**Density and volume per atom of crystals that contain oxygen**

For 11 crystals that contain oxygen, density and volume per atom were calculated with PBE in VASP 6.6.1 and are tabulated below. The mean atomic mass requires no calculation beyond the formula.

```
crystal                    density (g/cm³)  volume per atom (Å³)  mean atomic mass (u)
Sn2Bi3O3 (I4/mmm)                      7.5                 25.41                   114
Na2Al2O (P6mm)                         1.8                 21.87                    23
Mg7O (P6/mmm)                          1.9                 20.86                    23
Ga2Ge3O (P4/mmm)                       5.0                 20.51                    62
BaFeO3 (cubic perovskite)              6.4                 12.54                    48
ZnO (I-43d)                            5.7                 11.82                    41
Ta2SiO3 (P-4m2)                       10.7                 11.35                    73
Ni3O (Pm-3n)                           7.4                 10.74                    48
Mg8O7 (Imm2)                           3.2                 10.68                    20
CrGaO4 (Cmmm)                          5.2                  9.95                    31
Li3TiO3 (Pm-3m)                        2.9                  9.53                    17
```

Mean atomic mass and density tend to increase together across the table. One departure: Na2Al2O exceeds Li3TiO3 in mean atomic mass (23 u against 17 u), while its density of 1.8 g/cm³ is lower than the 2.9 g/cm³ of Li3TiO3. The lower density of Na2Al2O relative to Li3TiO3, despite heavier atoms, follows from its larger volume per atom: 21.87 Å³ against 9.53 Å³. Extremes of density: Ta2SiO3 at 10.7 g/cm³ and Na2Al2O at 1.8 g/cm³.

PBE usually yields slightly larger volumes than measured, hence slightly low densities.